Listed below are 11 crystals that contain oxygen, each with its density, density of states near the Fermi level and band gap, all calculated with PBEsol as implemented in VASP.

| crystal | structure | density (g/cm³) | DOS within 0.2 eV of the Fermi level (states/eV per atom) | band gap (eV) |
|---|---|---|---|---|
| RbLaCuO3 | Imm2 | 6.110 | 0.2 | 0.000 |
| LiLaTiNbO6 | F-43m | 5.301 | 0.2 | 0.000 |
| CoNiSb2O6 | P4mm | 6.850 | 0.5 | 0.000 |
| Sr2CoWO6 | I4/m | 7.046 | 0.5 | 0.000 |
| Sr2CuWO6 | I4/m | 6.996 | 0.3 | 0.000 |
| BaReO3 | P6_3mc | 8.068 | 0.5 | 0.000 |
| BaBiO3 | cubic perovskite | 7.878 | 0.2 | 0.000 |
| Th2BiIO2 | P4mm | 10.475 | 0.1 | 0.000 |
| LiSmO2 | P6_3/mmc | 4.984 | 1.4 | 0.000 |
| TiTaGe2O6 | P4/mmm | 6.434 | 0.3 | 0.000 |
| La2MgBiO6 | R-3 | 7.194 | 0.4 | 0.000 |

No clear relation between the density and the density of states near the Fermi level is evident in this table.

As a rule, PBEsol gives band gaps that are smaller than measured.